### Mean nearest-neighbour distance and surface energy of films with (001) faces from calculation

We calculate the mean nearest-neighbour distance and surface energy of 9 films with (001) faces with PET-OMAD-S, using UPET, and collect the results in the table below.

| crystal | crystal structure | film | mean nearest-neighbour distance (Å) | surface energy (J/m²) |
|---|---|---|---|---|
| W2MoSi6(001) | C222 | 6.6 Å | 2.5389 | 2.1 |
| WMo2(001) | Fmmm | 6.7 Å | 2.6612 | 3.1 |
| Al3Ag(001) | C2/m | 4.8 Å | 2.6216 | 0.9 |
| FeSb2(001) | Pnnm | 7.8 Å | 2.4619 | 1.2 |
| Hf2NbN3(001) | Cmcm | 4.5 Å | 2.1594 | 1.2 |
| LiScTe4(001) | P2_1/c | 13.9 Å | 2.8008 | 0.3 |
| AuPt3(001) | C2/c | 6.9 Å | 2.7384 | 1.5 |
| SiGeO4(001) | P-42_1m | 5.6 Å | 1.6922 | 1.2 |
| Ta3N5(001) | Cmcm | 10.3 Å | 1.9495 | 1.9 |

Of all entries, WMo2(001) shows the highest surface energy (3.1 J/m²) and LiScTe4(001) the lowest (0.3 J/m²). Knowing the surface energy of a crystal here tells you little about its mean nearest-neighbour distance.